### The distance to the site's neighbours and change in volume per atom of sulfur-doped crystals that contain germanium

The table below lists the distance to the site's neighbours and change in volume per atom of 10 sulfur-doped crystals that contain germanium, all calculated with PBEsol in the unnamed plane-wave code.

```
crystal     crystal structure                     defect  mean distance to neighbours (Å)  change in volume (%)
HgGeSb2                   R3m  S-doped, cell of 28 atoms                            2.854                 -1.30
Ge                   P6_3/mmc  S-doped, cell of 32 atoms                            2.536                  0.48
CdGeP2                  I-42d  S-doped, cell of 32 atoms                            2.521                  0.74
Ga4GeSb2Se              I-42m  S-doped, cell of 40 atoms                            2.483                 -1.02
SiGe                     R-3m  S-doped, cell of 28 atoms                            2.470                 -0.07
Ti5Ge3N              P6_3/mcm  S-doped, cell of 36 atoms                            2.356                  2.44
MgGeO3                    R-3  S-doped, cell of 40 atoms                            2.260                  3.77
In2Ge2O7                Fd-3m  S-doped, cell of 44 atoms                            2.249                  3.38
Sc2Ge2O7                 C2/m  S-doped, cell of 33 atoms                            2.128                  1.27
BaGeB2O6                  R-3  S-doped, cell of 40 atoms                            1.823                  3.08
```

The distance to the site's neighbours generally moves against the change in volume per atom. Crystals with a larger change in volume per atom mostly show a smaller distance to the site's neighbours, even if not all of them do. The trend does not hold for S-doped Ge and S-doped Ga4GeSb2Se. With 0.48 % against -1.02 %, S-doped Ge is the one whose change in volume per atom is larger, but its distance to the site's neighbours is larger (2.536 Å against 2.483 Å). The comparison of S-doped CdGeP2 with S-doped SiGe also goes against the trend. The change in volume per atom of S-doped CdGeP2 is larger (0.74 % versus -0.07 %), while its distance to the site's neighbours (2.521 Å) is larger than that of S-doped SiGe (2.470 Å). No crystal in the table exceeds the distance to the site's neighbours of S-doped HgGeSb2, at 2.854 Å, and none falls below that of S-doped BaGeB2O6, at 1.823 Å. Averaged over the 4 crystals that contain oxygen, the distance to the site's neighbours is 2.115 Å. Averaged over all the others, it is 2.537 Å.